### Crystals that contain zirconium: volumes per atom

For 8 crystals that contain zirconium I ran PBE calculations in the unnamed plane-wave code to get the volumes per atom. The values are in the table. The mean atomic mass is not a result of the calculations. It follows from the formula.

| crystal | volume per atom (Å³) | mean atomic mass (u) |
|---|---|---|
| Lu3ZrS4 (Pm-3m) | 19.1 | 93 |
| PbZrO3 (I4/m) | 18.0 | 69 |
| ZrHfSi2S2 (P4mm) | 17.0 | 65 |
| ZrHf2Pb3O9 (P-3m1) | 14.6 | 81 |
| ZrTiCr2Fe2 (Amm2) | 13.8 | 59 |
| ZrInN2 (P4/mmm) | 12.9 | 59 |
| Zr2Hf2NbVN6 (P3m1) | 11.2 | 64 |
| Zr2SiGeO8 (Cmm2) | 10.9 | 34 |

Where the volume per atom is larger, the mean atomic mass is usually higher too. The rule is not strict. ZrTiCr2Fe2 and Zr2Hf2NbVN6 do not fit the trend: volume per atom 13.8 Å³ against 11.2 Å³, yet mean atomic mass 59 u against 64 u, so the mean atomic mass of ZrTiCr2Fe2 is lower. Lu3ZrS4 has the largest volume per atom in the table (19.1 Å³), and Zr2SiGeO8 has the smallest volume per atom (10.9 Å³).

Not all of these crystals are known to be makeable. Calculations like these cannot settle that, and some exist only on paper.